## Results for the band gaps of crystals that contain strontium

We calculated the band gaps of 12 crystals that contain strontium with revTPSS, using VASP, and collected the results in the table below. Structural relaxation had been performed beforehand with PBE. The mean atomic mass was not a result of the calculations but followed from the chemical formula.

```json
[
  {"crystal": "Sr2ZrHfO6 (Pmna)", "mean atomic mass (u)": 54.1, "band gap (eV)": 3.8},
  {"crystal": "BaSr7Zn4S12 (Pm)", "mean atomic mass (u)": 58.2, "band gap (eV)": 2.4},
  {"crystal": "SrTiAl2O6 (Imm2)", "mean atomic mass (u)": 28.5, "band gap (eV)": 2.2},
  {"crystal": "Sr4TeSe3 (Pm-3m)", "mean atomic mass (u)": 89.4, "band gap (eV)": 2.1},
  {"crystal": "SrTiO3 (I4/mcm)", "mean atomic mass (u)": 36.7, "band gap (eV)": 2.0},
  {"crystal": "SrTiO3 (cubic perovskite)", "mean atomic mass (u)": 36.7, "band gap (eV)": 1.9},
  {"crystal": "Sr2VIrO6 (I4/m)", "mean atomic mass (u)": 51.4, "band gap (eV)": 0.3},
  {"crystal": "BaSrCu2O4 (Amm2)", "mean atomic mass (u)": 52.0, "band gap (eV)": 0.0},
  {"crystal": "SrCaHfAlO6 (F-43m)", "mean atomic mass (u)": 42.9, "band gap (eV)": 0.0},
  {"crystal": "SrMoO3 (cubic perovskite)", "mean atomic mass (u)": 46.3, "band gap (eV)": 0.0},
  {"crystal": "SrNi2Ge2 (I4/mmm)", "mean atomic mass (u)": 70.1, "band gap (eV)": 0.0},
  {"crystal": "SrInBi (P6_3/mmc)", "mean atomic mass (u)": 137.1, "band gap (eV)": 0.0}
]
```

The values gave no indication of a clear link between the mean atomic mass and the band gap.